The following table gathers 17 films that contain boron, together with their mean nearest-neighbour distance, ionisation energy and electron affinity as calculated at the r2SCAN level in VASP.

```json
[
  {"crystal": "LiBO2(010)", "crystal structure": "P2_1/c", "film": "6.6 Å", "mean nearest-neighbour distance (Å)": 1.480, "ionisation energy (eV)": 6.669, "electron affinity (eV)": 0.713},
  {"crystal": "NaBF4(001)", "crystal structure": "Cmcm", "film": "13.8 Å", "mean nearest-neighbour distance (Å)": 1.548, "ionisation energy (eV)": 9.769, "electron affinity (eV)": 0.864},
  {"crystal": "RbBSe3(001)", "crystal structure": "P2_1/c", "film": "8.9 Å", "mean nearest-neighbour distance (Å)": 2.308, "ionisation energy (eV)": 4.798, "electron affinity (eV)": 2.841},
  {"crystal": "AlBPN(11-20)", "crystal structure": "P3m1", "film": "9.5 Å", "mean nearest-neighbour distance (Å)": 1.717, "ionisation energy (eV)": 5.175, "electron affinity (eV)": 3.246},
  {"crystal": "GaB2N3(100)", "crystal structure": "Imm2", "film": "6.8 Å", "mean nearest-neighbour distance (Å)": 1.583, "ionisation energy (eV)": 5.933, "electron affinity (eV)": 3.496},
  {"crystal": "BN(110)", "crystal structure": "zinc blende", "film": "7.6 Å", "mean nearest-neighbour distance (Å)": 1.511, "ionisation energy (eV)": 6.809, "electron affinity (eV)": 3.762},
  {"crystal": "Al2InBP4(11-20)", "crystal structure": "P3m1", "film": "3.8 Å", "mean nearest-neighbour distance (Å)": 2.166, "ionisation energy (eV)": 5.321, "electron affinity (eV)": 3.764},
  {"crystal": "InBSb2(11-20)", "crystal structure": "P3m1", "film": "6.1 Å", "mean nearest-neighbour distance (Å)": 2.301, "ionisation energy (eV)": 4.039, "electron affinity (eV)": 3.873},
  {"crystal": "Al2BAs3(010)", "crystal structure": "Imm2", "film": "17.1 Å", "mean nearest-neighbour distance (Å)": 2.227, "ionisation energy (eV)": 4.834, "electron affinity (eV)": 3.984},
  {"crystal": "Al3InBAs5(11-20)", "crystal structure": "R3m", "film": "7.9 Å", "mean nearest-neighbour distance (Å)": 2.340, "ionisation energy (eV)": 5.319, "electron affinity (eV)": 4.087},
  {"crystal": "ZrBN2Cl(100)", "crystal structure": "I-4m2", "film": "5.9 Å", "mean nearest-neighbour distance (Å)": 1.743, "ionisation energy (eV)": 6.205, "electron affinity (eV)": 4.091},
  {"crystal": "BSb(110)", "crystal structure": "zinc blende", "film": "9.2 Å", "mean nearest-neighbour distance (Å)": 2.242, "ionisation energy (eV)": 4.862, "electron affinity (eV)": 4.540},
  {"crystal": "Al2BAsP2(100)", "crystal structure": "Imm2", "film": "9.2 Å", "mean nearest-neighbour distance (Å)": 2.115, "ionisation energy (eV)": 5.729, "electron affinity (eV)": 4.562},
  {"crystal": "B3P2N(100)", "crystal structure": "Imm2", "film": "7.5 Å", "mean nearest-neighbour distance (Å)": 1.666, "ionisation energy (eV)": 5.820, "electron affinity (eV)": 4.584},
  {"crystal": "ScBN2(001)", "crystal structure": "C2/m", "film": "9.8 Å", "mean nearest-neighbour distance (Å)": 1.690, "ionisation energy (eV)": 4.752, "electron affinity (eV)": 4.618},
  {"crystal": "B3AsP2(11-20)", "crystal structure": "P3m1", "film": "8.1 Å", "mean nearest-neighbour distance (Å)": 1.942, "ionisation energy (eV)": 5.719, "electron affinity (eV)": 4.944},
  {"crystal": "BP(110)", "crystal structure": "zinc blende", "film": "20.8 Å", "mean nearest-neighbour distance (Å)": 1.946, "ionisation energy (eV)": 5.668, "electron affinity (eV)": 5.061}
]
```

There is a general tendency in the table for the ionisation energy to decrease as the mean nearest-neighbour distance increases. Contrary to this tendency, Al2InBP4(11-20) has a larger mean nearest-neighbour distance than ScBN2(001) (2.166 Å against 1.690 Å), while its ionisation energy is higher (5.321 eV against 4.752 eV). Of all the crystals here, Al3InBAs5(11-20) has the largest mean nearest-neighbour distance (2.340 Å), while LiBO2(010) has the smallest (1.480 Å).